The following table collects volume per atom and formation energy for 7 crystals of space group Pm. These are calculated values, obtained with PBE using Quantum ESPRESSO. The mean atomic mass follows from the formula alone, so it is not among the calculated results.

| crystal | volume per atom (Å³) | mean atomic mass (u) | formation energy (eV/atom) |
|---|---|---|---|
| Al2BAsN4 | 9.811 | 24 | -0.467 |
| SiGe5N8 | 12.355 | 36 | -0.198 |
| Ti2V2PdSi3 | 14.765 | 49 | -0.460 |
| Zr4HfTi3Si8 | 16.647 | 57 | -0.846 |
| GaIn5P6 | 25.405 | 69 | -0.258 |
| GaIn5As6 | 28.616 | 91 | -0.248 |
| GaIn5Sb6 | 35.304 | 115 | -0.121 |

The volume per atom of GaIn5Sb6, 35.304 Å³, is the largest in the table, while that of Al2BAsN4, 9.811 Å³, is the smallest. The ranking by volume per atom and the ranking by mean atomic mass agree completely in this table. The mean volume per atom is 29.775 Å³ for the 3 crystals that contain indium, and 13.395 Å³ for those that do not. The series GaIn5P6 25.405 Å³, GaIn5As6 28.616 Å³, GaIn5Sb6 35.304 Å³ differs in a single element, taken further down the same group each time. Along it the volume per atom grows at every step.